Band gaps of crystals of space group I4/mmm that contain oxygen from calculation

Calculations with PBEsol in GPAW supplied the band gaps shown here for 9 crystals of space group I4/mmm that contain oxygen. Relaxation of the structures had been done with PBE ahead of these runs. Mean atomic mass is not a calculated result but follows from the chemical formula.

```
crystal     mean atomic mass (u)  band gap (eV)
Li2MgTa2O7                    43           2.08
Cd2SiO4                       45           0.27
Ga2SeO2                       50           0.00
Ba2TiO4                       55           1.78
Ca4Sb2O                       60           0.91
Sr2IrO4                       62           0.00
Ta2O5                         63           1.56
Sr4Sb2O                       87           0.98
Ba4Sb2O                      116           0.58
```

No monotonic trend in band gap appears down the group: Ca4Sb2O 0.91 eV, Sr4Sb2O 0.98 eV, Ba4Sb2O 0.58 eV. Here, band gap and mean atomic mass show no consistent connection. Usually, PBEsol gives band gaps smaller than those measured.